Each row of the table is one of 11 films with (11-20) faces. The mean nearest-neighbour distance and surface energy are given for each. The calculations used PET-OMAD-S and were run in UPET.

| crystal | crystal structure | film | mean nearest-neighbour distance (Å) | surface energy (J/m²) |
|---|---|---|---|---|
| MgScGaO4(11-20) | R3m | 6.7 Å | 1.92 | 1.2 |
| MgZn3O4(11-20) | P3m1 | 8.1 Å | 1.92 | 1.1 |
| B2SbAs(11-20) | R3m | 3.5 Å | 2.03 | 1.0 |
| TaPbSe2(11-20) | P-6m2 | 3.5 Å | 2.63 | 0.9 |
| AlAs(11-20) | wurtzite | 6.0 Å | 2.43 | 0.7 |
| ScTlSe2(11-20) | R-3m | 5.8 Å | 2.73 | 0.7 |
| MgS2(11-20) | R-3m | 3.9 Å | 2.20 | 0.5 |
| Cd5SeS4(11-20) | R3m | 4.2 Å | 2.46 | 0.3 |
| Sn3TeSe2(11-20) | P-3m1 | 8.7 Å | 2.81 | 0.3 |
| ZnCd4Te5(11-20) | R3m | 4.5 Å | 2.69 | 0.2 |
| Hg2TeSe(11-20) | P3m1 | 6.6 Å | 2.65 | 0.1 |

Take TaPbSe2(11-20) and Hg2TeSe(11-20). By mean nearest-neighbour distance they are almost twins, at 2.63 Å and 2.65 Å. By surface energy they differ clearly, at 0.9 J/m² and 0.1 J/m². A rough rule holds in this set. A larger mean nearest-neighbour distance tends to come with a lower surface energy. Treat it as a tendency only.

The trend does not hold for every pair. Compare TaPbSe2(11-20) with MgS2(11-20). The mean nearest-neighbour distance of TaPbSe2(11-20) is 2.63 Å, that of MgS2(11-20) is 2.20 Å. But the surface energy of TaPbSe2(11-20) is higher, at 0.9 J/m² against 0.5 J/m². A further case is ScTlSe2(11-20) versus Cd5SeS4(11-20). ScTlSe2(11-20) has the larger mean nearest-neighbour distance, 2.73 Å compared with 2.46 Å. Even so, its surface energy is higher. It comes to 0.7 J/m², while Cd5SeS4(11-20) has 0.3 J/m².